**Crystals that contain copper: elastic constant C11 and bulk modulus**

Here we have 12 crystals that contain copper, and the table gives their elastic constant C11 and bulk modulus as we calculate them with PET-OMat-S in UPET.

| crystal | structure | C11 (GPa) | bulk modulus (GPa) |
|---|---|---|---|
| VCu8 | I4/mmm | 210 | 138 |
| Li3Cu5 | P3m1 | 118 | 71 |
| BaCoCuAs2 | I-4m2 | 115 | 58 |
| CoCu4Ag2Rh | P4/nmm | 186 | 134 |
| PrCu3C2 | P6/mmm | 215 | 144 |
| Cu3Se2 | P4mm | 112 | 73 |
| CuAg | P3m1 | 152 | 108 |
| CoNi2Cu4Pt | P4mm | 180 | 175 |
| CuPt7 | Fm-3m | 265 | 216 |
| Co3Cu4 | R-3m | 292 | 163 |
| CuPd2Sb | P3m1 | 104 | 99 |
| MnCo2CuGe2 | P-3m1 | 262 | 148 |

Elastic constant C11 and bulk modulus tend to move together here: a higher elastic constant C11 usually comes with a higher bulk modulus. PrCu3C2 breaks this: its elastic constant C11 is 215 GPa against 180 GPa for CoNi2Cu4Pt, so it has the higher elastic constant C11, yet its bulk modulus of 144 GPa is lower than the 175 GPa of CoNi2Cu4Pt. Co3Cu4 has the highest elastic constant C11 in the table, 292 GPa, and CuPd2Sb has the lowest, 104 GPa. The elastic constant C11 doesn't separate CuPt7 from MnCo2CuGe2 (265 GPa against 262 GPa), but the bulk modulus does: 216 GPa against 148 GPa.